For 10 crystals of space group P-62c, the formation energy, maximum atomic spin moment and lattice parameter a given below were calculated with PBE+U using VASP. The mean atomic mass is not a calculated result but follows directly from the chemical formula.

| crystal | mean atomic mass (u) | formation energy (eV/atom) | max. spin moment of an atom (μB) | a (Å) |
|---|---|---|---|---|
| Gd3Si3Ge2 | 87.7 | −0.634 | 6.93 | 6.75 |
| CsK2Cr2F9 | 34.7 | −3.077 | 2.90 | 6.16 |
| Sr3CaV2O9 | 36.6 | −2.989 | 0.00 | 5.71 |
| K3Fe2F9 | 28.6 | −2.881 | 4.39 | 5.96 |
| Gd3Ge4Sn | 110.1 | −0.645 | 6.93 | 7.11 |
| CsK2Mn2F9 | 35.1 | −2.860 | 3.96 | 6.18 |
| BaBe2FeO4 | 34.4 | −2.653 | 3.70 | 5.00 |
| K3V2F9 | 27.9 | −3.180 | 1.89 | 5.98 |
| Eu3Si3Ge2 | 85.7 | −0.420 | 6.72 | 7.22 |
| Sr3V2PbO9 | 47.7 | −2.687 | 0.00 | 5.75 |

A mean maximum atomic spin moment of 6.86 μB applies to the 3 crystals that contain germanium, while the rest average 2.41 μB. A larger maximum atomic spin moment tends to go with a larger lattice parameter a, although not in every case. Take K3Fe2F9 and CsK2Cr2F9. The maximum atomic spin moment of K3Fe2F9 is larger, 4.39 μB against 2.90 μB, but its lattice parameter a, 5.96 Å, is smaller than that of CsK2Cr2F9, 6.16 Å.